# Crystals that contain potassium: bulk modulus and band gap

Below are 19 crystals that contain potassium. For each, the table gives bulk modulus and band gap, calculated with PBEsol in the unnamed plane-wave code.

```json
[
  {"crystal": "RbKW2O6", "structure": "Fm-3m", "bulk modulus (GPa)": 219, "band gap (eV)": 0.0},
  {"crystal": "KNaTa2O6", "structure": "P4/mmm", "bulk modulus (GPa)": 205, "band gap (eV)": 2.2},
  {"crystal": "K2TaSbO6", "structure": "Fm-3m", "bulk modulus (GPa)": 182, "band gap (eV)": 2.6},
  {"crystal": "KLaRu2O6", "structure": "Amm2", "bulk modulus (GPa)": 170, "band gap (eV)": 0.0},
  {"crystal": "KLaTi2O6", "structure": "Amm2", "bulk modulus (GPa)": 164, "band gap (eV)": 1.9},
  {"crystal": "K2MgZnF6", "structure": "Fm-3m", "bulk modulus (GPa)": 76, "band gap (eV)": 5.6},
  {"crystal": "KCdF3", "structure": "cubic perovskite", "bulk modulus (GPa)": 62, "band gap (eV)": 3.0},
  {"crystal": "KTiS2", "structure": "P-3m1", "bulk modulus (GPa)": 62, "band gap (eV)": 0.0},
  {"crystal": "KBeN", "structure": "Cmce", "bulk modulus (GPa)": 55, "band gap (eV)": 1.5},
  {"crystal": "K3NaS2O8", "structure": "P-3m1", "bulk modulus (GPa)": 34, "band gap (eV)": 5.5},
  {"crystal": "KAgTe", "structure": "P4/nmm", "bulk modulus (GPa)": 26, "band gap (eV)": 0.7},
  {"crystal": "K2ZnCdSb2", "structure": "P-6m2", "bulk modulus (GPa)": 25, "band gap (eV)": 0.0},
  {"crystal": "KNaAlGaTe4", "structure": "I222", "bulk modulus (GPa)": 23, "band gap (eV)": 0.8},
  {"crystal": "K2ZnCdBi2", "structure": "P-6m2", "bulk modulus (GPa)": 21, "band gap (eV)": 0.0},
  {"crystal": "K4I3Cl", "structure": "Im-3m", "bulk modulus (GPa)": 16, "band gap (eV)": 3.5},
  {"crystal": "K5Ba2Sb3", "structure": "I4/mmm", "bulk modulus (GPa)": 16, "band gap (eV)": 0.6},
  {"crystal": "KLiMnCl6", "structure": "P312", "bulk modulus (GPa)": 16, "band gap (eV)": 1.7},
  {"crystal": "K4PBr", "structure": "R-3m", "bulk modulus (GPa)": 11, "band gap (eV)": 0.0},
  {"crystal": "CsKAg4IBrCl4", "structure": "Pm", "bulk modulus (GPa)": 10, "band gap (eV)": 2.1}
]
```

Compare band gap with bulk modulus. No clear pattern emerges in this table.

Band gaps calculated with PBEsol are usually smaller than measured ones.